**Computed formation energy, mean nearest-neighbour distance and density: crystals that contain arsenic**

For this exercise we took 12 crystals that contain arsenic and calculated their formation energy, mean nearest-neighbour distance and density with MACE-MPA-0, using MACE. The results are in the table. Unlike the other columns, the mean atomic mass needed no calculation. We worked it out from the formula.

```
crystal      structure  formation energy (eV/atom)  mean atomic mass (u)  mean nearest-neighbour distance (Å)  density (g/cm³)
Al3As2PO12          C2                       -2.38                    25                                1.667            2.881
As2O5             Cmmm                       -0.99                    33                                1.829            4.720
Al5AsP4            I-4                       -0.61                    33                                2.385            2.619
AlB2As3           P3m1                        0.02                    46                                2.163            4.528
AlGa3As2P2          Pm                       -0.43                    56                                2.409            4.171
Al3B2Sb2As3        R3m                        0.02                    57                                2.355            4.394
BaBe2As2        I4/mmm                       -0.62                    61                                2.566            4.973
CsNa2As        Heusler                       -0.28                    63                                3.339            3.677
Ga4SbAs5            Cm                       -0.21                    78                                2.516            5.160
LaNi2As2        P4/nmm                       -0.87                    81                                2.573            7.804
BeCdPb2As4       I-42m                        0.02                   104                                2.445            6.464
In2SbAs         Pmn2_1                       -0.17                   107                                2.726            5.392
```

Looking down the density column, we found the largest value for LaNi2As2 (7.804 g/cm³) and the smallest for Al5AsP4 (2.619 g/cm³). The density and the mean atomic mass tended to move together. Crystals whose density was higher mostly had a mean atomic mass that was higher.

The trend breaks for As2O5 and CsNa2As. Although the density of As2O5 is higher (4.720 g/cm³, compared with 3.677 g/cm³ for CsNa2As), the mean atomic mass of As2O5 is lower (33 u, compared with 63 u). CsNa2As turned out less dense than As2O5 even though its atoms were heavier. This was because the volume per atom of CsNa2As was 28.652 Å³, compared with 11.552 Å³ for As2O5. Since density equals mean atomic mass over volume per atom, the larger volume outweighed the higher mass. We split the table into two groups. The 3 crystals that contain phosphorus had a mean density of 3.224 g/cm³, and the rest had a mean of 5.235 g/cm³.